### Crystals that contain nickel, with calculated formation energy and mean nearest-neighbour distance

The formation energy and mean nearest-neighbour distance listed here for 12 crystals that contain nickel are calculated values. We obtained them with PBE in the unnamed plane-wave code. Keep in mind that the mean atomic mass is fixed by the formula alone and is not a calculated result.

\begin{tabular}{lrrr}
\hline
crystal & mean atomic mass (u) & formation energy (eV/atom) & mean nearest-neighbour distance (Å) \\
\hline
FeNiPdPt (Pmmm) & 104 & -0.1439 & 2.6587 \\
Ni3Ru4 (C2/m) & 83 & 0.0807 & 2.5805 \\
Nb3Ni8 (C2/m) & 68 & -0.2898 & 2.5698 \\
ZnNi4Pb (P-6m2) & 85 & 0.1140 & 2.4527 \\
Ni2CuGe2 (Pmma) & 65 & -0.2115 & 2.4463 \\
Ni2PBr (P-6m2) & 57 & -0.1877 & 2.4068 \\
Ni3RuSi8 (Pm-3m) & 42 & -0.3751 & 2.3702 \\
Ni3Sn2S2 (R-3m) & 68 & -0.3813 & 2.3458 \\
AlCo2Ni2Si7 (Fmm2) & 38 & -0.4643 & 2.3218 \\
Co3Ni5Si3Ge5 (Pm) & 57 & -0.3568 & 2.3167 \\
ZnNi3C (Pm-3m) & 51 & -0.0830 & 2.0419 \\
NiCO3 (R-3c) & 24 & -1.1262 & 1.4538 \\
\hline
\end{tabular}

The highest formation energy here is that of ZnNi4Pb, 0.1140 eV/atom, and the lowest is that of NiCO3, -1.1262 eV/atom. Across the table, a higher formation energy tends to go with a higher mean atomic mass. Compare ZnNi3C with Ni3Sn2S2. Although ZnNi3C has the higher formation energy (-0.0830 eV/atom, against -0.3813 eV/atom), its mean atomic mass of 51 u is lower than the 68 u of Ni3Sn2S2.